For 7 crystals of two elements, the basal-plane product of resistivity and mean free path, minimum optical phonon frequency and Fermi velocity were calculated with PBE, using SIESTA 5.4.2. The table collects the results.

```
crystal,structure,basal-plane product of resistivity and mean free path (×10⁻¹⁶ Ω m²),min. optical phonon at Γ (cm⁻¹),mean Fermi velocity (×10⁵ m/s)
MoP,WC type,12.8,397,6.1
AuPt,R-3m,7.5,57,6.4
CaLa,P4/mmm,12.3,104,3.2
MoC,WC type,15.6,534,5.5
IrRu,WC type,5.2,160,5.1
PdPt,P4/mmm,4.2,134,3.1
Ti2Cd,I4/mmm,15.6,104,2.7
```

No clear connection between the minimum optical phonon frequency and the basal-plane product of resistivity and mean free path appears among these crystals.